# Crystals of space group Imm2: maximum atomic spin moment and formation energy

GPAW calculations at the r2SCAN level provide the maximum atomic spin moment and formation energy listed here for 9 crystals of space group Imm2. Unlike the other columns, the mean atomic mass comes directly from the formula.

| crystal | max. spin moment of an atom (μB) | formation energy (eV/atom) | mean atomic mass (u) |
|---|---|---|---|
| HfTiTaO6 | 0.8 | −3.1816 | 55.9 |
| HfTi2WO8 | 1.0 | −3.0471 | 48.8 |
| KRu2BiO6 | 1.4 | −1.2337 | 54.6 |
| HfTiCrN3 | 2.6 | −1.5121 | 53.4 |
| Nb2CrCN2 | 2.5 | −0.8318 | 46.3 |
| Hf2TiVO8 | 1.0 | −3.2943 | 48.6 |
| HfIn2Cu2SnO8 | 0.2 | −1.7013 | 55.9 |
| Mn2CdSe2S | 4.4 | −0.8734 | 68.7 |
| Mn2PbTe2Se | 4.3 | −0.5175 | 108.5 |

Of all entries, Mn2CdSe2S has the largest maximum atomic spin moment, at 4.4 μB, and HfIn2Cu2SnO8 the smallest, at 0.2 μB. Maximum atomic spin moment and formation energy tend to rise together here: a higher formation energy mostly comes with a larger maximum atomic spin moment.

Against the tendency, HfIn2Cu2SnO8 has a higher formation energy than Hf2TiVO8 (−1.7013 eV/atom against −3.2943 eV/atom) and still a maximum atomic spin moment that is smaller, 0.2 μB against 1.0 μB. Averaged over the 5 crystals that contain oxygen, the maximum atomic spin moment is 0.9 μB. For the rest it is 3.5 μB.